For 10 crystals of space group P-1 I calculated volume per atom and density with PBE. The runs were done in VASP 6.6.1, and the results are in the table. Unlike the other columns, mean atomic mass follows from the formula and was not calculated.

```
crystal,volume per atom (Å³),density (g/cm³),mean atomic mass (u)
Ba,64.5,3.54,137.3
Hg3H2,26.1,7.67,120.8
BiSbP2,29.5,5.52,98.2
Nb,18.0,8.58,92.9
WS2,21.0,6.54,82.7
Mg2CdSe3,22.0,5.00,66.3
SnO3,13.7,5.07,41.7
KZnF3,17.0,3.15,32.3
LiF,8.3,2.60,13.0
NaH,14.1,1.41,12.0
```

Density ranges from 1.41 g/cm³ for NaH to 8.58 g/cm³ for Nb. Sorting by mean atomic mass roughly sorts by density as well, with a higher mean atomic mass usually meaning a higher density. Ba goes against this: its mean atomic mass is higher than that of WS2 (137.3 u against 82.7 u), yet its density is lower (3.54 g/cm³ against 6.54 g/cm³). Why is Ba less dense than WS2 with heavier atoms? The volume per atom is 64.5 Å³ for Ba and 21.0 Å³ for WS2, and density is mean atomic mass over that volume. The volume term wins.